This table covers 9 crystals that contain lithium. The columns give Poisson's ratio, longitudinal speed of sound, elastic constant C12 and elastic constant C44, calculated with PET-OMat-S in UPET 0.3.1.

```
crystal                Poisson's ratio  longitudinal speed of sound (km/s)  C12 (GPa)  C44 (GPa)
LiGaSi (half-Heusler)           0.1993                               6.065       38.7         56
Li5BrCl4 (R-3m)                 0.2370                               4.803       17.9         17
Li3In (Fm-3m)                   0.2552                               3.749       20.0         24
Li2CuPb (F-43m)                 0.2706                               3.312       37.8         42
Li8TaO6 (R-3)                   0.2775                               6.433       76.4         68
LiAlGe (P4/nmm)                 0.2850                               4.543       26.3         18
LiNbO3 (R-3)                    0.3261                               5.354       92.9         16
Li3Cu (Cu3Au type)              0.3455                               3.601       19.1         14
LiScCo4Se8 (F-43m)              0.4559                               3.773       68.0         11
```

The Poisson's ratio is highest for LiScCo4Se8 (0.4559) and lowest for LiGaSi (0.1993). Sorted by elastic constant C44, the crystals show a mostly falling Poisson's ratio. A crystal with a higher elastic constant C44 usually has a lower Poisson's ratio. Li8TaO6 does not follow this. Its elastic constant C44 is higher than that of Li5BrCl4, 68 GPa against 17 GPa. Yet its Poisson's ratio is higher: 0.2775 against 0.2370.